For 14 point defects in crystals that contain silicon, the density of states near the Fermi level and change in volume per atom were calculated with PBEsol using GPAW. The results are tabulated below.

```
crystal,crystal structure,defect,DOS within 0.4 eV of the Fermi level (states/eV per atom),change in volume (%)
Ta5Si3,I4/mcm,16.7% Sb,0.4,3.74
Si3GeC2,Cm,"In-doped, cell of 24 atoms",0.1,3.35
SiSn,P3m1,16.7% Mg,0.2,2.80
Si2GeSn,P3m1,12.5% In,0.2,2.53
Co2NiSi6,P-3m1,4.17% In,0.3,2.11
CoIrSi4,R-3m,"Au-doped, cell of 24 atoms",0.3,1.62
SiGe2Sn,P3m1,"Sb-doped, cell of 36 atoms",0.2,1.35
CaAl2Si2,P-3m1,16.7% Ga,0.2,1.18
HfTi3Si4,Pm,12.5% As,0.4,0.74
RuSi,CsCl type,"Ga-doped, cell of 32 atoms",0.2,0.27
Si3Ge4C,R3m,"As-doped, cell of 32 atoms",0.1,0.11
HfTiSiGe,Pm,25% As,0.4,0.06
Si7Ge,R3,"As-doped, cell of 32 atoms",0.2,-0.10
TaSiC2,P3m1,"25% N, +4.5% biaxial strain in the (0001) plane",0.4,-2.09
```

Across the table, the change in volume per atom ranged from -2.09 % for TaSiC2 with 25% N to 3.74 % for Ta5Si3 with 16.7% Sb. No clear relation between the density of states near the Fermi level and the change in volume per atom appeared in this table.